Here, 10 point defects in crystals that contain nickel are listed with their maximum shift of a host atom and density of states near the Fermi level. Each value was computed with PBEsol in VASP.

```json
[
  {"crystal": "NiRu", "crystal structure": "R-3m", "defect": "Ni-on-Ru antisite, cell of 32 atoms", "max. shift of a host atom (Å)": 0.035, "DOS within 0.4 eV of the Fermi level (states/eV per atom)": 1.5},
  {"crystal": "CoNi", "crystal structure": "R-3m", "defect": "Ni-on-Co antisite, cell of 32 atoms", "max. shift of a host atom (Å)": 0.004, "DOS within 0.4 eV of the Fermi level (states/eV per atom)": 1.2},
  {"crystal": "CoNiPt", "crystal structure": "I4mm", "defect": "Pt-on-Ni antisite, cell of 27 atoms", "max. shift of a host atom (Å)": 0.092, "DOS within 0.4 eV of the Fermi level (states/eV per atom)": 1.2},
  {"crystal": "TaNi5", "crystal structure": "F-43m", "defect": "Ni vacancy (16-fold site), cell of 23 atoms", "max. shift of a host atom (Å)": 0.022, "DOS within 0.4 eV of the Fermi level (states/eV per atom)": 0.9},
  {"crystal": "TiAlNi2", "crystal structure": "Heusler", "defect": "Al-on-Ni antisite, cell of 32 atoms", "max. shift of a host atom (Å)": 0.084, "DOS within 0.4 eV of the Fermi level (states/eV per atom)": 0.7},
  {"crystal": "NiAs", "crystal structure": "NiAs type", "defect": "As-on-Ni antisite, cell of 32 atoms", "max. shift of a host atom (Å)": 0.146, "DOS within 0.4 eV of the Fermi level (states/eV per atom)": 0.5},
  {"crystal": "NiMoP2", "crystal structure": "P6_3/mmc", "defect": "Mo-on-P antisite, cell of 32 atoms", "max. shift of a host atom (Å)": 0.261, "DOS within 0.4 eV of the Fermi level (states/eV per atom)": 0.4},
  {"crystal": "NiPdSi4", "crystal structure": "R-3m", "defect": "Pd-on-Ni antisite, cell of 24 atoms", "max. shift of a host atom (Å)": 0.099, "DOS within 0.4 eV of the Fermi level (states/eV per atom)": 0.3},
  {"crystal": "CoNi3Si8", "crystal structure": "Pm-3m", "defect": "Ni vacancy, cell of 23 atoms", "max. shift of a host atom (Å)": 0.226, "DOS within 0.4 eV of the Fermi level (states/eV per atom)": 0.2},
  {"crystal": "CoNi2Si6", "crystal structure": "Immm", "defect": "Ni interstitial, cell of 37 atoms", "max. shift of a host atom (Å)": 0.097, "DOS within 0.4 eV of the Fermi level (states/eV per atom)": 0.2}
]
```

The largest maximum shift of a host atom in the table belongs to the Mo-on-P antisite in NiMoP2 (0.261 Å). The smallest maximum shift of a host atom belongs to the Ni-on-Co antisite in CoNi (0.004 Å). Most crystals with a higher density of states near the Fermi level show a smaller maximum shift of a host atom. This does not have to hold for every pair. Comparing the Mo-on-P antisite in NiMoP2 and the Ni interstitial in CoNi2Si6 shows an exception. The density of states near the Fermi level is higher for the Mo-on-P antisite in NiMoP2 (0.4 states/eV per atom) than for the Ni interstitial in CoNi2Si6 (0.2 states/eV per atom). The maximum shift of a host atom, however, is larger for the Mo-on-P antisite in NiMoP2 (0.261 Å) than for the Ni interstitial in CoNi2Si6 (0.097 Å).